Values of band gap and effective electron mass are given for 9 crystals that contain hafnium. They were obtained from r2SCAN+rVV10 calculations run in VASP. Before the calculations reported here, each structure was relaxed using PBE+D3(BJ). The mean atomic mass is not a calculated result. It follows from the chemical formula.

| crystal | structure | mean atomic mass (u) | band gap (eV) | electron mass (mₑ) |
|---|---|---|---|---|
| HfSnO4 | P-3m1 | 60 | 2.765 | 0.44 |
| Hf3TeSe5 | R3 | 118 | 0.369 | 0.41 |
| ZrHfI2N2 | R3m | 92 | 1.016 | 0.86 |
| HfCl4 | P2/c | 64 | 4.368 | 2.60 |
| HfZnAl2O6 | P-3m1 | 39 | 1.371 | 1.56 |
| HfSnSe4 | P-3m1 | 102 | 0.568 | 0.37 |
| HfSnS4 | P-3m1 | 71 | 1.207 | 0.45 |
| HfSn3S8 | Cm | 66 | 0.450 | 0.46 |
| ZrHf3Se8 | P-3m1 | 105 | 0.479 | 0.44 |

The effective electron mass ranges from 0.37 mₑ for HfSnSe4 to 2.60 mₑ for HfCl4. A higher mean atomic mass mostly goes with a smaller effective electron mass in these crystals. An exception is ZrHfI2N2: its mean atomic mass is higher than that of HfSnO4 (92 u against 60 u), yet its effective electron mass is larger (0.86 mₑ against 0.44 mₑ).